Calculations with r2SCAN+D4 in VASP supplied the band gaps shown here for 9 crystals of three elements. Relaxation of the structures had been done with PBE ahead of these runs. Values of mean atomic mass follow from the formula alone.

| crystal | structure | band gap (eV) | mean atomic mass (u) |
|---|---|---|---|
| MgZnO2 | Pmn2_1 | 2.3 | 30.42 |
| Li2Au3F6 | C2/m | 0.0 | 65.34 |
| Cd2HgTe3 | I-4m2 | 0.4 | 134.70 |
| CdHg5Te6 | C2 | 0.7 | 156.75 |
| K3Au3Sb2 | R-3m | 1.3 | 118.97 |
| GaIn3O6 | R3 | 1.8 | 51.02 |
| MgZnO2 | P3m1 | 2.2 | 30.42 |
| CaMgH4 | P2_1/m | 2.8 | 11.40 |
| Cs6Cl4O | R-3c | 2.3 | 86.84 |

Sorting by band gap shows a tendency: the larger the band gap, the lower the mean atomic mass, with some departures. For CdHg5Te6 (band gap 0.7 eV, mean atomic mass 156.75 u) and Li2Au3F6 (band gap 0.0 eV, mean atomic mass 65.34 u), the tendency fails: the larger band gap belongs to CdHg5Te6, yet its mean atomic mass is higher. Also against the trend: Cs6Cl4O has a larger band gap than GaIn3O6 (2.3 eV vs. 1.8 eV) but a higher mean atomic mass (86.84 u vs. 51.02 u). At 2.8 eV, the band gap of CaMgH4 is the largest listed. Li2Au3F6 sits at the other end with 0.0 eV. Splitting the table, the 3 crystals that contain magnesium average 2.4 eV in band gap, while the others average 1.1 eV.